Crystals that contain strontium: band gap and formation energy

This table lists the band gap and formation energy of 9 crystals that contain strontium, which I calculated with AM05 in SIESTA 5.4.2.

```
crystal     structure  band gap (eV)  formation energy (eV/atom)
Sr3HfF10         Pmmm           4.84                      -4.021
Cs5Sr2Sb3      I4/mmm           0.47                      -0.724
SrLi2Ta2O7     I4/mmm           2.07                      -2.861
SrO         rock salt           3.23                      -2.871
SrLi4TeC          R3m           0.00                      -0.199
SrLa             Cmmm           0.00                       0.122
Sr2AgO4        I4/mmm           0.00                      -1.667
SrCd2Sb2        P-3m1           0.00                      -0.500
SrCu2S2        I4/mmm           0.96                      -0.955
```

Of all the crystals here, SrLa has the highest formation energy (0.122 eV/atom) and Sr3HfF10 the lowest formation energy (-4.021 eV/atom). The formation energy and the band gap tend to run against each other: where the formation energy is higher, the band gap is mostly smaller. Against this tendency, the band gap of Cs5Sr2Sb3 (0.47 eV) is larger than that of Sr2AgO4 (0.00 eV), although Cs5Sr2Sb3 has a higher formation energy (-0.724 eV/atom against -1.667 eV/atom). For the 3 crystals that contain oxygen, the formation energy averages -2.466 eV/atom, against -1.046 eV/atom for the remaining ones.